### Mean nearest-neighbour distance, density and Poisson's ratio of crystals that contain ruthenium

For this table we took 17 crystals that contain ruthenium and ran PBEsol calculations in VASP 6.6.1 to get their mean nearest-neighbour distance, density and Poisson's ratio. The mean atomic mass in the table was not a calculated result. It followed directly from the formula.

```
crystal            structure  mean nearest-neighbour distance (Å)  density (g/cm³)  Poisson's ratio  mean atomic mass (u)
RuW                     Pmma                                 2.68            16.24           0.3585                142.45
Hf2RuC              P6_3/mmc                                 2.39            13.25           0.2982                117.52
In2Ru                   Fddd                                 2.78            10.18           0.3214                110.24
TaAlNiRu                P4mm                                 2.57            11.09           0.3627                 91.92
NiRu3                   Pmm2                                 2.57            11.84           0.2929                 90.48
RuGe               CsCl type                                 2.60            10.69           0.3430                 86.85
Ru2SnSeS2                 Pc                                 2.36             7.37           0.2571                 77.32
TiNbAl2Ru4            P4/mmm                                 2.63             8.88           0.2989                 74.88
ScTiRu2               P4/mmm                                 2.69             8.21           0.2993                 73.74
RuSi               CsCl type                                 2.52             8.70           0.3111                 64.58
AlRu2Si               P4/mmm                                 2.54             8.48           0.2736                 64.30
RuWO4                P-42_1m                                 1.94             8.99           0.3339                 58.15
BaRuO3      cubic perovskite                                 2.16             7.51           0.2742                 57.28
NiRuSi2               Pmc2_1                                 2.33             7.13           0.2668                 53.98
Al2Ru                 I4/mmm                                 2.58             6.27           0.2090                 51.68
Li2AlRu                F-43m                                 2.57             4.51           0.3021                 35.48
Ca2RuH6                Fm-3m                                 1.89             3.44           0.2099                 20.81
```

For Poisson's ratio, the range ran from 0.2090 for Al2Ru up to 0.3627 for TaAlNiRu. When we lined up density against Poisson's ratio, the crystals with a higher density mostly had a higher Poisson's ratio too, though not in every case. An exception we marked was AlRu2Si. Its density of 8.48 g/cm³ was higher than the 4.51 g/cm³ of Li2AlRu, but its Poisson's ratio of 0.2736 came out lower than the 0.3021 of Li2AlRu.